13 films with (001) faces listed. Their density of states near the Fermi level, band gap and mean nearest-neighbour distance were calculated with r2SCAN, run in VASP 6.6.1.

| crystal | crystal structure | film | DOS within 0.2 eV of the Fermi level (states/eV per atom) | band gap (eV) | mean nearest-neighbour distance (Å) |
|---|---|---|---|---|---|
| HfTa2Si6(001) | C222 | 6.6 Å | 0.7 | 0.00 | 2.57 |
| MoO2(001) | P4_2/mnm | 4.0 Å | 0.3 | 0.00 | 1.93 |
| Ti4VN5(001) | Immm | 14.8 Å | 0.5 | 0.00 | 2.06 |
| YAs(001) | rock salt | 23.0 Å | 0.1 | 0.00 | 2.89 |
| Ga2Cu(001) | P4/mmm | 11.5 Å | 0.4 | 0.00 | 2.60 |
| TiSi2(001) | Cmcm | 7.1 Å | 0.4 | 0.00 | 2.45 |
| HfSi(001) | Pnma | 7.8 Å | 0.7 | 0.00 | 2.54 |
| Nb3CN2(001) | Immm | 14.1 Å | 0.4 | 0.00 | 2.14 |
| ZrN(001) | rock salt | 13.7 Å | 0.3 | 0.00 | 2.24 |
| In(001) | I4/mmm | 13.6 Å | 0.4 | 0.00 | 3.30 |
| VC(001) | rock salt | 22.6 Å | 0.5 | 0.00 | 2.04 |
| TaNi3(001) | Pmmn | 4.5 Å | 0.8 | 0.00 | 2.45 |
| Ta3Si5Ge(001) | C2 | 13.2 Å | 0.5 | 0.00 | 2.54 |

Mean nearest-neighbour distance shows no clear dependence on density of states near the Fermi level in these rows. In(001) has the largest mean nearest-neighbour distance in the table, 3.30 Å. MoO2(001) has the smallest, 1.93 Å.